For this numerical experiment the formation energy and maximum zone-centre phonon frequency without LO shift of 6 crystals that contain magnesium were calculated with PBEsol, using VASP, and the results are collected in the following table.

| crystal | structure | formation energy (eV/atom) | max. phonon at Γ, no LO shift (cm⁻¹) |
|---|---|---|---|
| MgSiO3 | Cmcm | -2.7429 | 805.69 |
| MgHg4Se5 | I-4m2 | -0.3954 | 280.34 |
| Mg3Cd2O5 | Immm | -2.0658 | 559.32 |
| MgZn2Au | Heusler | -0.2359 | 250.01 |
| Mg2GeSnO6 | R3 | -2.1959 | 649.87 |
| Mg2Ge | antifluorite | -0.2874 | 254.25 |

Within the table, MgSiO3 has the highest maximum zone-centre phonon frequency without LO shift, at 805.69 cm⁻¹, while MgZn2Au has the lowest, at 250.01 cm⁻¹. If the rows are arranged by increasing formation energy, the maximum zone-centre phonon frequency without LO shift values fall into exactly reversed order, with no crystal out of place. The mean maximum zone-centre phonon frequency without LO shift amounts to 671.63 cm⁻¹ among the 3 crystals that contain oxygen and to 261.53 cm⁻¹ among the remaining ones.